## Defect formation energy and outward shift of the neighbours of cadmium vacancies, calculated values

The table lists the defect formation energy and outward shift of the neighbours of 10 cadmium vacancies, calculated with SevenNet-0 in SevenNet 0.13.0.

| crystal | crystal structure | defect | defect formation energy (eV) | mean outward shift of neighbours (Å) |
|---|---|---|---|---|
| HfCdO3 | R3c | Cd vacancy, cell of 69 atoms | 3.25 | 0.2 |
| CdF2 | – | Cd vacancy, sheet, cell of 35 atoms | −1.54 | 0.4 |
| RbCdF3 | cubic perovskite | Cd vacancy, cell of 39 atoms | 6.01 | 0.1 |
| NaCd3 | Fm-3m | Cd vacancy (next to 8 Cd), cell of 31 atoms | 0.63 | −0.2 |
| MgZnCd2O4 | Pm | Cd vacancy (site 2 of 2), cell of 31 atoms | 3.75 | 0.2 |
| MgCdF4 | Cmmm | Cd vacancy, +1.5% biaxial strain in the (010) plane, cell of 23 atoms | 7.46 | 0.1 |
| Cd3As2 | P4_2/nmc | Cd vacancy (site 1 of 3), cell of 39 atoms | 0.63 | −0.1 |
| Cd2HgSeS2 | P3m1 | Cd vacancy (next to 1 S and 3 Se), cell of 23 atoms | 2.82 | −0.3 |
| CdHgS2 | R3m | Cd vacancy, cell of 27 atoms | 3.11 | −0.2 |
| ZnCdO2 | P3m1 | Cd vacancy (site 1 of 3), cell of 35 atoms | 4.15 | 0.2 |

In this table, the defect formation energy and the outward shift of the neighbours vary largely independently of each other. The 3 crystals that contain oxygen have a mean outward shift of the neighbours of 0.2 Å, compared with 0.0 Å for the others.

The defects are neutral, and their energies refer to atoms exchanged with the pure elements.